For 12 gallium vacancies, the maximum shift of a host atom, outward shift of the neighbours and defect formation energy were calculated with PBE using the unnamed code, and the results are given below.

```
crystal	crystal structure	defect	max. shift of a host atom (Å)	mean outward shift of neighbours (Å)	defect formation energy (eV)
Ga2Te2S	Cc	Ga vacancy (next to 1 S and 3 Te), cell of 39 atoms	1.22	-0.36	1.70
GaInSb2	P-4m2	Ga vacancy (site 1 of 2), cell of 23 atoms	0.31	-0.24	2.17
Al2Ga3As5	R3m	Ga vacancy (site 2 of 3), cell of 39 atoms	0.28	-0.19	3.25
Ga3InAs4	Amm2	Ga vacancy (site 2 of 2), cell of 31 atoms	0.25	-0.18	3.16
Ga3InSb3As	Amm2	Ga vacancy (next to 2 As and 2 Sb), cell of 31 atoms	0.29	-0.15	1.90
GaAlAs2	P-4m2	Ga vacancy, cell of 31 atoms	0.14	-0.14	3.59
Ga2AsP	P-4m2	Ga vacancy (next to 4 P), cell of 31 atoms	0.10	-0.08	3.93
La3Mg3Ga2Tl	P3	Ga vacancy (next to 3 La and 6 Mg), cell of 26 atoms	0.06	-0.02	2.09
GaNi	CsCl type	Ga vacancy, cell of 31 atoms	0.08	0.03	1.16
GaInS3	R3c	Ga vacancy, cell of 29 atoms	0.20	0.05	4.49
GaBO3	R-3c	Ga vacancy, cell of 39 atoms	0.16	0.14	9.54
ScGaCu2O4	P-3m1	Ga vacancy, cell of 31 atoms	0.21	0.19	6.15
```

The outward shift of the neighbours ranges from −0.36 Å for the Ga vacancy in Ga2Te2S to 0.19 Å for the Ga vacancy in ScGaCu2O4. The outward shift of the neighbours and the maximum shift of a host atom largely run in opposite directions: the larger the maximum shift of a host atom, the smaller the outward shift of the neighbours in most cases. One deviation is found for the Ga vacancy in ScGaCu2O4 and the Ga vacancy in Ga2AsP. The maximum shift of a host atom is 0.21 Å for the Ga vacancy in ScGaCu2O4 and 0.10 Å for the Ga vacancy in Ga2AsP, while the outward shift of the neighbours is 0.19 Å and −0.08 Å, so the outward shift of the neighbours of the Ga vacancy in ScGaCu2O4 is larger despite its larger maximum shift of a host atom. Another exception is given by the Ga vacancy in GaBO3 and the Ga vacancy in La3Mg3Ga2Tl. Although the maximum shift of a host atom of the Ga vacancy in GaBO3 is larger than that of the Ga vacancy in La3Mg3Ga2Tl (0.16 Å against 0.06 Å), the outward shift of the neighbours of the Ga vacancy in GaBO3 is larger (0.14 Å against −0.02 Å).